Bulk modulus, maximum zone-centre phonon frequency without LO shift and lattice parameter a of crystals with the half-Heusler structure that contain silicon

Below are the bulk modulus, maximum zone-centre phonon frequency without LO shift and lattice parameter a of 6 crystals with the half-Heusler structure that contain silicon. The calculations used LDA as implemented in SIESTA 5.4.2.

| crystal | bulk modulus (GPa) | max. phonon at Γ, no LO shift (cm⁻¹) | a (Å) |
|---|---|---|---|
| VIrSi | 225.49 | 325.4 | 5.666 |
| TaNiSi | 220.19 | 323.2 | 5.569 |
| VCoSi | 218.82 | 383.8 | 5.325 |
| NbNiSi | 208.64 | 317.9 | 5.582 |
| VRuSi | 196.45 | 299.2 | 5.636 |
| HfPtSi | 185.38 | 271.4 | 5.999 |

There is a tendency for the bulk modulus to be higher when the maximum zone-centre phonon frequency without LO shift is higher. The tendency does not hold for VCoSi and VIrSi. Although VCoSi has a higher maximum zone-centre phonon frequency without LO shift (383.8 cm⁻¹ against 325.4 cm⁻¹), its bulk modulus of 218.82 GPa is lower than the 225.49 GPa of VIrSi.